# Table of estimated Vickers hardness, mean nearest-neighbour distance and longitudinal speed of sound for crystals that contain arsenic

We calculate the estimated Vickers hardness, mean nearest-neighbour distance and longitudinal speed of sound of 12 crystals that contain arsenic with PET-OMat-S, using UPET 0.3.1, and collect the results in the table below.

| crystal | structure | estimated Vickers hardness (GPa) | mean nearest-neighbour distance (Å) | longitudinal speed of sound (km/s) |
|---|---|---|---|---|
| GaIn3As4 | Amm2 | 4.01 | 2.5906 | 4.04 |
| GaInAsN | Pmm2 | 4.18 | 2.2084 | 4.47 |
| Ga3In2As5 | C2 | 4.67 | 2.5312 | 4.29 |
| Ga2In3As2P3 | R3m | 4.92 | 2.4884 | 4.63 |
| Al6Sb2As3P | Pm | 5.24 | 2.4949 | 5.45 |
| AlGa5As6 | Cm | 5.89 | 2.4874 | 4.84 |
| AlGa4As5 | I-4 | 5.91 | 2.4865 | 4.87 |
| GaAlAs2 | Pmn2_1 | 5.96 | 2.4818 | 5.17 |
| Ga5As4P | R3m | 6.01 | 2.4563 | 4.88 |
| InB2AsP2 | P3m1 | 7.73 | 2.1069 | 5.96 |
| Al2B3As5 | R3m | 8.60 | 2.1794 | 6.20 |
| Al2GaAsN2 | P3m1 | 9.21 | 2.0340 | 6.74 |

The mean nearest-neighbour distance ranges from 2.0340 Å for Al2GaAsN2 up to 2.5906 Å for GaIn3As4. Sort the table by estimated Vickers hardness, and the mean nearest-neighbour distance mostly decreases along it. The tendency breaks for AlGa5As6 and GaInAsN. With 5.89 GPa against 4.18 GPa, the estimated Vickers hardness of AlGa5As6 is higher, yet its mean nearest-neighbour distance (2.4874 Å) is larger than that of GaInAsN (2.2084 Å).